The table below lists the work function and density of states near the Fermi level of 16 sheets that contain sulfur, calculated with r2SCAN in GPAW. Structural relaxation was carried out separately, using PBE+D3(BJ), before the properties were calculated.

```
crystal                            form  work function (eV)  DOS within 0.2 eV of the Fermi level (states/eV per atom)
TiS2                           5 layers               5.941                                                      0.086
Nb2PdS6                        2 layers               5.665                                                      0.155
ZrSnSe2S2                  single layer               6.068                                                      0.141
VS2                        single layer               5.552                                                      0.745
TaWS4                          2 layers               6.009                                                      0.372
LiTa2S4                        2 layers               5.909                                                      0.351
Ta2SiS2           turned 180°, S over S               5.225                                                      0.315
TaMoS4                         2 layers               6.155                                                      0.425
TiTaSe2S2                      2 layers               5.207                                                      0.407
ReMoS4                         2 layers               4.550                                                      0.455
NbS2                       single layer               6.173                                                      0.852
NbMoSe2S2                      2 layers               5.859                                                      0.406
B2TeS2                     single layer               3.698                                                      0.293
TiSeS           turned 180°, Se over Se               5.567                                                      0.196
Nb2CS2                         3 layers               5.715                                                      0.278
TaS2       turned 180°, S over a hollow               6.078                                                      0.722
```

- NbS2 tops the table for density of states near the Fermi level with 0.852 states/eV per atom, while TiS2 comes last with 0.086 states/eV per atom.
- In this table, the density of states near the Fermi level and the work function show no clear relationship.
- The mean density of states near the Fermi level is 0.230 states/eV per atom among the 3 crystals that contain titanium and 0.424 states/eV per atom among the rest.